### Films with (11-20) faces: minimum direct gap, ionisation energy, electron affinity and surface energy

I ran r2SCAN+D3(BJ) calculations in the unnamed code for 15 films with (11-20) faces. The table gives the resulting minimum direct gap, ionisation energy, electron affinity and surface energy for each of them.

```
crystal           crystal structure    film  minimum direct gap (eV)  ionisation energy (eV)  electron affinity (eV)  surface energy (J/m²)
Al2InAsN2(11-20)               P3m1   5.2 Å                     0.71                    4.97                   4.542                  1.057
ScInCu2O4(11-20)              P-3m1   6.5 Å                     0.86                    4.49                   3.656                  1.264
GaInAsP(11-20)                  R3m   6.2 Å                     1.03                    5.33                   4.614                  0.879
Al2SbP(11-20)                   R3m  18.5 Å                     1.14                    4.92                   4.261                  0.755
ZnSiN2(11-20)                  P3m1   4.6 Å                     1.46                    5.68                   4.220                  1.766
ScAl2InN4(11-20)               P3m1   5.0 Å                     1.55                    4.86                   3.359                  1.956
Li5NCl2(11-20)                 R-3m   7.2 Å                     2.02                    3.54                   1.522                  0.694
InGaZnO4(11-20)                 R3m   8.2 Å                     2.06                    6.22                   4.314                  1.434
CuScO2(11-20)              P6_3/mmc   4.9 Å                     2.28                    4.14                   1.872                  1.502
KYS2(11-20)                    R-3m  10.1 Å                     2.39                    4.65                   2.263                  0.932
ZnAlInO4(11-20)                 R3m   6.6 Å                     2.43                    6.45                   4.067                  1.468
LiCuS(11-20)               P6_3/mmc   3.9 Å                     2.69                    4.19                   1.504                  0.768
LiTaO3(11-20)                   R3c  10.3 Å                     4.02                    7.26                   3.238                  1.652
Y2ScAlO6(11-20)               P-6m2   3.5 Å                     4.15                    6.11                   2.007                  1.256
RbSrCO3F(11-20)               P-6m2   7.9 Å                     4.20                    5.50                   1.307                  0.607
```

The largest minimum direct gap in the table belongs to RbSrCO3F(11-20) (4.20 eV), the smallest to Al2InAsN2(11-20) (0.71 eV). I see a tendency for minimum direct gap and electron affinity to move in opposite directions, with some exceptions. Compare InGaZnO4(11-20) with ScInCu2O4(11-20): with minimum direct gap values of 2.06 eV and 0.86 eV, the minimum direct gap of InGaZnO4(11-20) is larger. Its electron affinity, however, is larger, at 4.314 eV against 3.656 eV. The same happens with ZnAlInO4(11-20) and Li5NCl2(11-20). Although the minimum direct gap of ZnAlInO4(11-20) is larger than that of Li5NCl2(11-20) (2.43 eV and 2.02 eV), the electron affinity of ZnAlInO4(11-20) is larger: 4.067 eV compared with 1.522 eV. I find Li5NCl2(11-20) and InGaZnO4(11-20) nearly matched in minimum direct gap (2.02 eV, 2.06 eV), while their electron affinity values (1.522 eV, 4.314 eV) are clearly different. I split the table into the 6 crystals that contain indium and the remaining ones. Their mean minimum direct gaps are 1.44 eV and 2.71 eV.